This table brings together the electron affinity, band gap and ionisation energy of 12 films that contain selenium. The numbers come from calculations with HSE06@PBE in GPAW 26.7.0. All calculations start from structures relaxed earlier with PBE.

```
crystal	crystal structure	film	electron affinity (eV)	band gap (eV)	ionisation energy (eV)
GeSe2(110)	I-42d	8.6 Å	4.36	2.4	6.8
ZnCd2SeS2(11-20)	P3m1	8.3 Å	4.04	2.6	6.6
ZnCdSe2(11-20)	P3m1	6.3 Å	3.79	2.7	6.5
Zn2SeS(010)	Pmc2_1	13.7 Å	3.77	2.6	6.4
MgCdSeS(11-20)	R3m	6.3 Å	3.59	3.1	6.7
TlAgSe(010)	Pnma	7.0 Å	3.56	1.7	5.3
ZnSe(110)	zinc blende	6.1 Å	3.54	2.9	6.4
Zn4Te2SeS(010)	Cm	10.4 Å	3.47	2.6	6.1
Zn2CdSe3(11-20)	P3m1	4.2 Å	3.44	3.1	6.5
Mg3Se2S(11-20)	P3m1	8.3 Å	3.15	3.8	6.9
Bi2SeO2(101)	I4/mmm	11.2 Å	3.08	2.1	5.1
NaBiSeS(11-20)	R3m	8.3 Å	2.95	2.4	5.3
```

There is a general tendency for a larger band gap to come with a higher ionisation energy, with some exceptions. Compare GeSe2(110) with ZnSe(110): the ionisation energy is higher for GeSe2(110) (6.8 eV against 6.4 eV), while the band gap is smaller (2.4 eV against 2.9 eV).